Point defects in crystals that contain oxygen: distance to the site's neighbours and change in volume per atom

Calculations with UPET at the PET-OMat-S+D3(BJ) level have now been completed for 9 point defects in crystals that contain oxygen, and the table gives their distance to the site's neighbours and change in volume per atom.

| crystal | crystal structure | defect | mean distance to neighbours (Å) | change in volume (%) |
|---|---|---|---|---|
| WMoO4 | P-6m2 | 25% Cl | 2.5055 | 12.57 |
| ZrO2 | Pca2_1 | 25% Cd | 2.3442 | 5.09 |
| ScIn3O6 | R3 | Mg-doped, cell of 40 atoms | 2.1448 | -0.25 |
| LuScTa2O8 | P2 | Zr-doped, cell of 24 atoms | 2.1136 | 1.29 |
| GeO2 | rutile | 12.5% In | 2.0917 | 5.18 |
| LaCuO2 | R-3m | 25% Cd | 2.0258 | 2.92 |
| SrTiO3 | I4/mcm | Ni-doped, cell of 40 atoms | 1.9738 | -0.32 |
| MgZn2O3 | Cm | Al-doped, cell of 36 atoms | 1.8052 | -0.54 |
| TiSi2O6 | C222 | 16.7% N | 1.6812 | 0.93 |

Ranked by distance to the site's neighbours, WMoO4 with 25% Cl stands at the top with 2.5055 Å and TiSi2O6 with 16.7% N at the bottom with 1.6812 Å. With some exceptions, the crystals whose distance to the site's neighbours is larger also show a larger change in volume per atom. The trend does not hold for Mg-doped ScIn3O6 and LaCuO2 with 25% Cd. Although Mg-doped ScIn3O6 has the larger distance to the site's neighbours (2.1448 Å against 2.0258 Å), its change in volume per atom is smaller: -0.25 % against 2.92 %.